Films with (100) faces compared by surface energy and density of states near the Fermi level

For 11 films with (100) faces we give the surface energy and density of states near the Fermi level. All values were computed with PBEsol using the unnamed code.

```
crystal        crystal structure    film  surface energy (J/m²)  DOS within 0.2 eV of the Fermi level (states/eV per atom)
BaAg2Ge2(100)             I4/mmm   6.8 Å                  0.898                                                       0.51
La3Sc(100)                  Imm2   9.0 Å                  0.938                                                       1.77
ZnAl4Ni(100)                I422   6.0 Å                  1.241                                                       0.42
LaCo2Ge2(100)             I4/mmm   6.0 Å                  1.715                                                       0.94
ZrCoH3(100)                 Cmcm   3.5 Å                  1.800                                                       0.42
Ti2BC(100)                P2_1/m   8.7 Å                  1.870                                                       0.35
YRu2P2(100)               I4/mmm   8.0 Å                  2.149                                                       0.57
HfTiN(100)                  Cmmm   3.5 Å                  2.296                                                       0.73
WMoSi4(100)                 C2/m   7.8 Å                  2.674                                                       0.52
MnP(100)                    Pnma  10.3 Å                  2.925                                                       0.81
Ti3CN2(100)                 C2/m   4.5 Å                  3.694                                                       0.44
```

The surface energy does not follow the density of states near the Fermi level in any evident way in these data. Splitting the table, the 3 crystals that contain titanium average 2.620 J/m² in surface energy, while the others average 1.792 J/m². Compare BaAg2Ge2(100) and WMoSi4(100): the density of states near the Fermi level is 0.51 states/eV per atom and 0.52 states/eV per atom, practically the same, but the surface energy is 0.898 J/m² and 2.674 J/m².